Films that contain oxygen and their calculated minimum direct gap and electron affinity

The following table gives minimum direct gap and electron affinity for 9 films that contain oxygen. The values were obtained from WC calculations performed with GPAW. The crystal structures had been relaxed beforehand with r2SCAN.

| crystal | crystal structure | film | minimum direct gap (eV) | electron affinity (eV) |
|---|---|---|---|---|
| TiO2(110) | I4_1/amd | 5.3 Å | 2.8 | 4.401 |
| GeO2(0001) | P3_221 | 9.5 Å | 3.7 | 4.573 |
| MgGeO3(001) | Pnma | 5.0 Å | 2.5 | 3.847 |
| Li5AlO4(010) | Pmmn | 9.6 Å | 3.3 | 1.509 |
| Al4CO4(010) | Cmc2_1 | 8.6 Å | 0.6 | 4.945 |
| ZrGeO4(010) | P2_1/c | 7.0 Å | 2.8 | 4.616 |
| SiGeO4(100) | Cmmm | 9.2 Å | 2.5 | 5.242 |
| RbO(100) | Immm | 10.4 Å | 1.0 | 1.024 |
| SiO2(0001) | P3_221 | 7.3 Å | 4.0 | 4.303 |

Comparing electron affinity with minimum direct gap across the table reveals no clear trend. In terms of minimum direct gap, SiO2(0001) (4.0 eV) and Al4CO4(010) (0.6 eV) mark the two ends of the range.